For 16 crystals that contain titanium we computed the mean nearest-neighbour distance and formation energy at the PBE level in VASP. The results are given in the following table.

```
crystal             mean nearest-neighbour distance (Å)  formation energy (eV/atom)
TiAg3 (Cu3Au type)                                 2.94                      0.2085
Ti2CuAg (P4mm)                                     2.70                     -0.0778
TiNiSiGe (Pmn2_1)                                  2.43                     -0.4012
TiSnN2 (R-3m)                                      2.23                     -0.4301
HfTiSi2Ge2 (F222)                                  2.64                     -0.4414
TiSiGe (C2/c)                                      2.59                     -0.4633
Ti2NiPtSi4 (Pm)                                    2.41                     -0.5090
Li2TiCoAs2 (P-4m2)                                 2.56                     -0.6638
TiTa3VC5 (I4mm)                                    2.16                     -0.6711
TiNbVN3 (C2/c)                                     2.09                     -1.2428
TiMnHg2O6 (P4/mmm)                                 2.06                     -1.2942
ZrTi2TaN4 (P4mm)                                   2.12                     -1.5003
Ti5CN4 (Immm)                                      2.13                     -1.5867
SrTiNbSnO6 (F-43m)                                 2.16                     -2.5592
La2TiPbO6 (I4/m)                                   2.10                     -2.6841
TiAlO3 (R3c)                                       1.91                     -2.8350
```

The mean nearest-neighbour distance is largest for TiAg3 (2.94 Å) and smallest for TiAlO3 (1.91 Å). Broadly speaking, the crystals whose formation energy is higher are also the ones whose mean nearest-neighbour distance is larger. One exception is TiNbVN3 compared with SrTiNbSnO6: TiNbVN3 has the higher formation energy of the two (-1.2428 eV/atom against -2.5592 eV/atom), yet its mean nearest-neighbour distance is smaller (2.09 Å against 2.16 Å). One limit to keep in mind: calculations of this kind do not show whether a crystal can be made, and some of these exist only on paper.